The table below lists the mean nearest-neighbour distance and formation energy of 15 crystals that contain oxygen, all calculated with MACE-MPA-0 in MACE.

\begin{tabular}{lrrr}
\hline
crystal & structure & mean nearest-neighbour distance (Å) & formation energy (eV/atom) \\
\hline
Ba2ScTaO6 & Fm-3m & 2.21 & -3.3375 \\
LaYO3 & P-3m1 & 2.36 & -3.5975 \\
Mg3ZnO4 & C2/c & 2.12 & -2.4881 \\
BaSrScNbO6 & R3 & 2.17 & -3.2228 \\
La3Ti2N3O4 & Immm & 2.16 & -2.6113 \\
Ba3BAsO3 & P6\_3/mmc & 2.17 & -2.3759 \\
CO2 & Ima2 & 1.40 & -1.0023 \\
KNaTaNbO6 & Pmm2 & 2.09 & -2.6936 \\
Y2ZrPbO6 & R32 & 2.14 & -2.8872 \\
Sr4Nb2O9 & P-3m1 & 2.15 & -2.9602 \\
ZnSiO3 & Ibam & 1.70 & -2.4008 \\
TaSi2AsO8 & I-4m2 & 1.73 & -2.4350 \\
TiIrO4 & Cmmm & 2.00 & -1.9533 \\
PtRhO4 & Pmmm & 2.00 & -0.7755 \\
BaSrZr2O6 & Pmma & 2.23 & -3.3783 \\
\hline
\end{tabular}

As a rule, though with exceptions, the mean nearest-neighbour distance is smaller where the formation energy is higher. Compare Ba3BAsO3 and KNaTaNbO6: Ba3BAsO3 has a formation energy of -2.3759 eV/atom and KNaTaNbO6 one of -2.6936 eV/atom, so Ba3BAsO3 has the higher formation energy. Its mean nearest-neighbour distance is larger, though: 2.17 Å for Ba3BAsO3, 2.09 Å for KNaTaNbO6. Of all the crystals here, LaYO3 has the lowest formation energy, -3.5975 eV/atom, and PtRhO4 the highest, -0.7755 eV/atom.